Values of density and Fermi velocity for crystals of space group I4/mmm

This table contains calculated density and Fermi velocity for 8 crystals of space group I4/mmm. Method: PBEsol. Code: VASP. Unlike the other columns, the mean atomic mass requires no calculation beyond the formula.

```
crystal  density (g/cm³)  mean atomic mass (u)  mean Fermi velocity (×10⁵ m/s)
Zr2Zn                7.0                 82.61                           3.326
TiPd3               10.5                 91.78                           3.442
ZrTa2               13.1                151.04                           3.705
TiSi2                4.1                 34.68                           4.340
GaCu2                8.7                 65.61                          10.690
Cu                   9.3                 63.55                          10.875
Cu2Sn                8.9                 81.93                          11.085
CdHg3               13.2                178.54                          11.227
```

A higher mean atomic mass mostly goes with a higher density in these crystals. Counter to this, Zr2Zn combines a higher mean atomic mass than Cu (82.61 u against 63.55 u) with a lower density (7.0 g/cm³ against 9.3 g/cm³). Volume per atom: 19.712 Å³ for Zr2Zn, 11.403 Å³ for Cu. The larger space taken by each atom accounts for the lower density of Zr2Zn, despite its heavier atoms. The density ranges from 4.1 g/cm³ for TiSi2 to 13.2 g/cm³ for CdHg3.